For 17 films with (11-20) faces I computed minimum direct gap and ionisation energy at the PBE+D3(BJ) level in VASP. The table gives the values. For the structures, I used those obtained earlier by relaxation with PBEsol.

| crystal | crystal structure | film | minimum direct gap (eV) | ionisation energy (eV) |
|---|---|---|---|---|
| Cd2PCl(11-20) | P3m1 | 4.3 Å | 2.337 | 5.666 |
| LaAgO2(11-20) | R-3m | 5.7 Å | 2.268 | 3.809 |
| GaP(11-20) | wurtzite | 5.7 Å | 1.509 | 5.651 |
| BaSrPI(11-20) | R3m | 6.9 Å | 0.793 | 3.048 |
| Ga5As3P2(11-20) | R3m | 7.9 Å | 1.572 | 5.083 |
| Zn3Cd2S5(11-20) | R3m | 5.9 Å | 2.319 | 6.067 |
| Al4C3(11-20) | R-3m | 5.0 Å | 0.422 | 4.640 |
| Li2SnN2(11-20) | P-3m1 | 9.8 Å | 0.901 | 4.330 |
| Hg2AsI(11-20) | R3m | 9.0 Å | 1.388 | 5.193 |
| GaInSb2(11-20) | P3m1 | 8.9 Å | 1.137 | 4.736 |
| CaAlAs(11-20) | P3m1 | 9.9 Å | 0.606 | 3.670 |
| Zn2SeS(11-20) | R3m | 7.8 Å | 2.244 | 5.837 |
| Ga2InSb2As(11-20) | P3m1 | 8.6 Å | 0.910 | 4.628 |
| MgSnN2(11-20) | R3m | 6.8 Å | 0.415 | 5.050 |
| CuCl(11-20) | wurtzite | 5.6 Å | 2.124 | 5.469 |
| MgZnO2(11-20) | P3m1 | 9.8 Å | 2.116 | 5.676 |
| AlInAsP(11-20) | P3m1 | 8.2 Å | 1.802 | 5.450 |

As a rule, the minimum direct gap is larger where the ionisation energy is higher, though not in every case. An exception is Hg2AsI(11-20): its ionisation energy (5.193 eV) is higher than that of LaAgO2(11-20) (3.809 eV), yet its minimum direct gap (1.388 eV) is smaller than that of LaAgO2(11-20) (2.268 eV).